For 8 crystals of four elements the transverse speed of sound, longitudinal speed of sound, shear modulus and volume per atom were computed with SevenNet-0, using SevenNet 0.13.0, and the results are listed below.

```
crystal     structure  transverse speed of sound (km/s)  longitudinal speed of sound (km/s)  shear modulus (GPa)  volume per atom (Å³)
Sr2SiN2Cl2       C2/m                             2.287                                4.46                 16.3                  23.1
NaAgPdH4        I-4m2                             1.866                                4.08                 17.7                  11.3
NiCu5AgPt        Pmm2                             1.970                                4.37                 42.4                  12.9
YRu2ReSi2        Cmmm                             2.335                                5.29                 49.0                  16.4
Li2ScInO4       I-4m2                             3.421                                6.06                 53.1                  10.9
Mg2SiSnN4          Pc                             4.188                                7.59                 72.9                  12.6
TaInSi2O8       I-4m2                             3.674                                7.31                 81.9                  10.9
TaNbAl2O8        Immm                             4.166                                7.60                102.9                  10.6
```

Of all the entries, TaNbAl2O8 comes out with the highest longitudinal speed of sound (7.60 km/s) and NaAgPdH4 with the lowest (4.08 km/s). If you compare longitudinal speeds of sound and transverse speeds of sound, the crystals with the higher longitudinal speeds of sound mostly also have the higher transverse speeds of sound. An example that does not fit is TaNbAl2O8 against Mg2SiSnN4: 7.60 km/s against 7.59 km/s in longitudinal speed of sound, but 4.166 km/s against 4.188 km/s in transverse speed of sound, so the transverse speed of sound of TaNbAl2O8 is lower. The 3 crystals that contain oxygen have a mean longitudinal speed of sound of 6.99 km/s, while the rest average 5.16 km/s.